# Calculated mean nearest-neighbour distance, band gap and electron affinity for films that contain niobium

Using the unnamed code with PBEsol, we calculated the mean nearest-neighbour distance, band gap and electron affinity of 13 films that contain niobium. The table summarises these values.

```
crystal          crystal structure    film  mean nearest-neighbour distance (Å)  band gap (eV)  electron affinity (eV)
Nb2Cu3O8(010)                  P-1   4.8 Å                                 1.85          0.324                    7.43
NbNiO4(001)                   P2/c   9.9 Å                                 1.86          0.301                    6.71
MgTaNbO6(001)              P-42_1m   9.2 Å                                 1.88          1.832                    5.79
NbBiO4(110)                 Cmc2_1   7.6 Å                                 1.97          2.409                    4.30
TaNbO5(010)                 P2_1/m   7.7 Å                                 1.86          2.437                    4.04
GdNbO4(001)                 I4_1/a   5.5 Å                                 1.92          3.068                    4.04
YNbO4(010)                    C2/c  16.4 Å                                 1.93          3.296                    3.82
MgNb2S4(100)                  Pnnm   5.7 Å                                 2.43          0.422                    3.79
Cs2NbCuSe4(100)               Fddd   5.7 Å                                 2.66          0.236                    3.66
NbAlO4(010)                   Pbcn   5.6 Å                                 1.80          3.905                    3.55
LiNbO3(0001)                   R-3   4.7 Å                                 1.90          4.093                    2.55
NaNbO3(11-20)                  R3c   5.5 Å                                 1.97          3.354                    2.45
LaNbO4(110)                   C2/c  14.6 Å                                 1.96          3.553                    1.40
```

Crystals with a larger electron affinity mostly have a smaller band gap, although this is a tendency rather than a strict rule. Compare NbBiO4(110) with Cs2NbCuSe4(100). Although the electron affinity of NbBiO4(110) (4.30 eV) is larger than that of Cs2NbCuSe4(100) (3.66 eV), the band gap of NbBiO4(110) (2.409 eV) is larger than that of Cs2NbCuSe4(100) (0.236 eV). For the electron affinity, the two extremes are Nb2Cu3O8(010), at 7.43 eV, and LaNbO4(110), at 1.40 eV.